The table lists the maximum atomic spin moment, formation energy and band gap of 6 crystals that contain selenium. All values were calculated with PBEsol in VASP 6.6.1.

| crystal | max. spin moment of an atom (μB) | formation energy (eV/atom) | band gap (eV) |
|---|---|---|---|
| Co3Si2SeS (R3m) | 0.092 | −0.31 | 0.0 |
| KVSeO (Pmm2) | 1.821 | −1.27 | 0.0 |
| VCuTeSe (Pmm2) | 1.984 | −0.13 | 0.0 |
| Cr2AlCuSe6 (R3) | 2.654 | −0.45 | 0.0 |
| FeGe2Te2Se (P1) | 2.872 | 0.04 | 0.0 |
| Sr2Fe2Se2OF2 (I4/mmm) | 3.301 | −2.01 | 0.0 |

At the top of the range in formation energy stands FeGe2Te2Se, with 0.04 eV/atom. At the bottom stands Sr2Fe2Se2OF2, with −2.01 eV/atom. In this table, the formation energy and the maximum atomic spin moment show no clear relation. As is usual for PBEsol, the calculated band gaps are likely smaller than measured ones.